### Table of band gaps for crystals of two elements

Using VASP with G0W0@r2SCAN, I obtained the band gaps of 14 crystals of two elements, listed in the table below. I took the geometries from a prior relaxation with HSE06. Note on the mean atomic mass: it follows from the formula and does not depend on the calculations.

```
crystal     structure  mean atomic mass (u)  band gap (eV)
ZrO2           P2_1/c                  41.1            5.3
AlSb      zinc blende                  74.4            1.9
GaSb      zinc blende                  95.7            0.9
Ga4C3            R-3m                  45.0            1.0
MgP4           P2_1/c                  29.6            1.3
Mg2C     antifluorite                  20.2            1.3
ZnTe           P6_422                  96.5            1.4
SiC               R3m                  20.0            2.9
HfO2         P4_2/nmc                  70.2            6.3
SiO2            I-42d                  20.0            9.1
TlCl        rock salt                 119.9            3.9
Cu3N        ReO3 type                  51.2            0.2
SnO2           rutile                  50.2            3.1
BeSe        NiAs type                  44.0            1.1
```

- The mean atomic masses show no clear dependence on the band gaps in this table.
- Of the crystals in the table, SiO2 has the largest band gap (9.1 eV) and Cu3N the smallest (0.2 eV).
- The 4 crystals that contain oxygen have a mean band gap of 6.0 eV, compared with 1.6 eV for the others.